I calculated the maximum atomic spin moment and substitution energy of 14 point defects in crystals that contain oxygen with PBEsol. The program used was the unnamed code. The results are collected in the table.

| crystal | crystal structure | defect | max. spin moment of an atom (μB) | substitution energy (eV) |
|---|---|---|---|---|
| CaNi4O8 | R-3m | Co-doped, cell of 26 atoms | 1.314 | -0.997 |
| MoSnO4 | I4_1md | W-doped, cell of 24 atoms | 1.316 | -0.081 |
| BaO | NiAs type | Rb-doped, cell of 36 atoms | 0.062 | 3.608 |
| ZrSiO4 | I4_1/a | As-doped, cell of 24 atoms | 0.288 | 8.960 |
| ZnWO4 | P2/c | As-doped, cell of 24 atoms | 0.296 | 5.990 |
| LiNbO3 | R3c | Y-doped, cell of 40 atoms | 0.458 | 3.842 |
| AlGa2InO6 | R3 | Cd-doped, cell of 40 atoms | 0.122 | 7.104 |
| SrSnO3 | Imma | Fe-doped, cell of 30 atoms | 3.130 | 2.177 |
| CaSeO4 | I4_1/a | H-doped, cell of 24 atoms | 0.368 | 3.169 |
| TiO2 | Pbcn | P-doped, cell of 24 atoms | 0.227 | 6.323 |
| FeHO2 | Pmn2_1 | Zn-doped, cell of 32 atoms | 1.046 | -0.168 |
| Zn3CoO4 | Pm | Mg-doped, cell of 32 atoms | 2.212 | -2.377 |
| LiTaO3 | R3c | P-doped, cell of 40 atoms | 0.382 | 7.564 |
| PbO2 | Pa-3 | Al-doped, cell of 48 atoms | 0.457 | -3.305 |

- As-doped ZrSiO4 has a substitution energy of 8.960 eV. This is the highest substitution energy in the table. Al-doped PbO2 has the lowest substitution energy, at -3.305 eV.
- The columns for maximum atomic spin moment and substitution energy show a trend. The substitution energy mostly decreases as the maximum atomic spin moment increases.
- The trend does not hold for Fe-doped SrSnO3 and Al-doped PbO2. Fe-doped SrSnO3 has a maximum atomic spin moment of 3.130 μB, while Al-doped PbO2 has 0.457 μB. However, Fe-doped SrSnO3 has a substitution energy of 2.177 eV, which is higher than the -3.305 eV of Al-doped PbO2.
- In maximum atomic spin moment, Y-doped LiNbO3 and Al-doped PbO2 are very close, at 0.458 μB and 0.457 μB. In substitution energy, they are far apart, at 3.842 eV and -3.305 eV.

Every defect in this list is neutral. Atoms are exchanged with the pure elements to form it, and the energies are given on that basis.